Minimum optical phonon frequency, maximum zone-centre phonon frequency without LO shift and minimum direct gap computed for crystals of space group Immm that contain oxygen

What follows are calculated minimum optical phonon frequency, maximum zone-centre phonon frequency without LO shift and minimum direct gap for 10 crystals of space group Immm that contain oxygen. I did the calculations in VASP at the PBE level.

```
crystal  min. optical phonon at Γ (cm⁻¹)  max. phonon at Γ, no LO shift (cm⁻¹)  minimum direct gap (eV)
Li2PdO2                              210                                 593.8                      1.7
Mg4ZnO5                              130                                 597.2                      3.4
Na2NiO2                              129                                 572.9                      1.0
TiSi3O8                              105                                 892.3                      1.7
TiSn3O8                               99                                 717.4                      1.7
Mg4CdO5                               99                                 594.1                      2.7
TiGe3O8                               92                                 795.0                      1.6
RbO                                   85                                 791.2                      1.9
Ce2ZrO6                               46                                 568.0                      1.9
Hf2TiO6                             −193                                 656.9                      1.6
```

As far as I can tell, knowing the minimum direct gap of a crystal in this set tells you little about its maximum zone-centre phonon frequency without LO shift. The minimum direct gap ranges from 1.0 eV for Na2NiO2 up to 3.4 eV for Mg4ZnO5. In the phonon table, I've written imaginary frequencies as negative numbers. Any negative entry therefore means the structure is not stable in this form.